**Calculated density and mean nearest-neighbour distance of crystals of space group I4/mmm**

The density and mean nearest-neighbour distance given here for 9 crystals of space group I4/mmm come from PBE+D3 calculations in VASP 6.6.1. The mean atomic mass is not calculated but follows from the formula.

| crystal | density (g/cm³) | mean nearest-neighbour distance (Å) | mean atomic mass (u) |
|---|---|---|---|
| In | 7.18 | 3.32 | 114.8 |
| SrAg2Si2 | 5.99 | 2.64 | 71.9 |
| Cd3Br4F2 | 4.20 | 2.45 | 77.2 |
| Cd3Cl4F2 | 3.42 | 2.36 | 57.4 |
| BaLa2Cu2O6 | 6.82 | 2.14 | 58.0 |
| La2Cu2PbO6 | 7.87 | 2.13 | 64.4 |
| SrLa2Cu2O6 | 6.64 | 2.12 | 53.5 |
| Mg3Zn2O5 | 4.91 | 2.11 | 28.4 |
| CaLa2Cu2O6 | 6.40 | 2.11 | 49.2 |

Down the group, the mean nearest-neighbour distance increases step by step: CaLa2Cu2O6 2.11 Å, SrLa2Cu2O6 2.12 Å, BaLa2Cu2O6 2.14 Å. The mean nearest-neighbour distance mostly follows the mean atomic mass, being larger in crystals whose mean atomic mass is higher. Against this, La2Cu2PbO6 has a higher mean atomic mass than Cd3Cl4F2 (64.4 u against 57.4 u) but a smaller mean nearest-neighbour distance (2.13 Å against 2.36 Å).